## Films with (001) faces: mean nearest-neighbour distance, work function and density of states near the Fermi level from calculation

Using r2SCAN+rVV10 as implemented in the unnamed plane-wave code, we computed the mean nearest-neighbour distance, work function and density of states near the Fermi level of 7 films with (001) faces, and the table shows them side by side.

```
crystal        crystal structure    film  mean nearest-neighbour distance (Å)  work function (eV)  DOS within 0.2 eV of the Fermi level (states/eV per atom)
Cu(001)                      fcc   3.6 Å                                 2.46                4.73                                                      0.323
NiPdSiGe(001)             P2_1/m  18.0 Å                                 2.34                4.69                                                      0.343
NiSi(001)                   Pnma  11.0 Å                                 2.26                4.54                                                      0.347
Ga4Ni3(001)                 C2/m   4.6 Å                                 2.37                4.55                                                      0.545
ThSb(001)              rock salt  12.6 Å                                 3.15                3.54                                                      0.733
ZrAg(001)                 P4/nmm  19.6 Å                                 2.88                4.13                                                      0.867
Hf2Cd(001)                I4/mmm  20.6 Å                                 3.05                4.35                                                      0.940
```

Across the table, work functions run from 3.54 eV for ThSb(001) to 4.73 eV for Cu(001). A larger work function generally goes with a lower density of states near the Fermi level here, although individual crystals may not follow it. One pair that goes against it is Hf2Cd(001) and ThSb(001). Although Hf2Cd(001) has the larger work function, 4.35 eV compared with 3.54 eV, its density of states near the Fermi level of 0.940 states/eV per atom is higher than the 0.733 states/eV per atom of ThSb(001). Among the 3 crystals that contain nickel, the mean work function is 4.59 eV, compared with 4.19 eV among the others.